### Mean nearest-neighbour distance and formation energy of crystals of space group I-42d

For this table I ran SevenNet with SevenNet-0 on 11 crystals of space group I-42d and took their mean nearest-neighbour distance and formation energy from the output. The column with the mean atomic mass is taken from the formula, not from the calculations.

| crystal | mean nearest-neighbour distance (Å) | formation energy (eV/atom) | mean atomic mass (u) |
|---|---|---|---|
| ZnSiP2 | 2.30 | -0.32 | 38.85 |
| MgGeAs2 | 2.51 | -0.29 | 61.69 |
| CdGeP2 | 2.42 | -0.11 | 61.75 |
| InAgS2 | 2.53 | -0.44 | 71.70 |
| Si2GeN4 | 1.77 | -0.73 | 26.40 |
| SnO2 | 1.97 | -1.34 | 50.24 |
| ZnBeO2 | 1.76 | -2.10 | 26.60 |
| Zn2GeO4 | 1.84 | -1.59 | 38.20 |
| ZnSiBi2 | 2.73 | 0.31 | 127.86 |
| GaAgSe2 | 2.51 | -0.46 | 83.88 |
| MnCdTe2 | 2.78 | -0.30 | 105.64 |

Where the mean nearest-neighbour distance is larger, the mean atomic mass is mostly higher as well. I'd point out ZnSiP2 and SnO2 as a counterexample. ZnSiP2 has a mean nearest-neighbour distance of 2.30 Å and SnO2 one of 1.97 Å, while their mean atomic masses are 38.85 u and 50.24 u, so the mean atomic mass of ZnSiP2 is lower. The mean nearest-neighbour distance ranges from 1.76 Å for ZnBeO2 up to 2.78 Å for MnCdTe2.